### Calculated bulk modulus, Young's modulus, mean nearest-neighbour distance and density of crystals that contain phosphorus

For 8 crystals that contain phosphorus we compute the bulk modulus, Young's modulus, mean nearest-neighbour distance and density with MACE-MPA-0 in MACE. The table gives the values.

| crystal | bulk modulus (GPa) | Young's modulus (GPa) | mean nearest-neighbour distance (Å) | density (g/cm³) |
|---|---|---|---|---|
| Mn3Co3AsP2 (P-62m) | 130.1 | 179 | 2.3025 | 7.4 |
| Al2Ga2PN3 (Cm) | 120.7 | 162 | 1.9887 | 4.1 |
| In6PN5 (Cm) | 97.4 | 101 | 2.2122 | 6.2 |
| Al3Ga2As3P2 (R3m) | 82.0 | 99 | 2.4257 | 3.8 |
| Al2In3P5 (R3m) | 80.1 | 91 | 2.4712 | 3.8 |
| Al6AsP5 (Cm) | 77.2 | 81 | 2.3221 | 2.5 |
| Ga3SbPN (Cm) | 59.1 | 76 | 2.1733 | 5.3 |
| Ga2In6SbAsP6 (Cm) | 62.7 | 72 | 2.5215 | 4.7 |

Among the crystals, Mn3Co3AsP2 reaches the highest bulk modulus with 130.1 GPa, while Ga3SbPN shows the lowest bulk modulus with 59.1 GPa. Sorting by Young's modulus, we find that the bulk modulus mostly rises along with it. A comparison of Ga3SbPN and Ga2In6SbAsP6 runs against this tendency. Ga3SbPN has the higher Young's modulus of the two (76 GPa against 72 GPa), while its bulk modulus (59.1 GPa) is lower than that of Ga2In6SbAsP6 (62.7 GPa).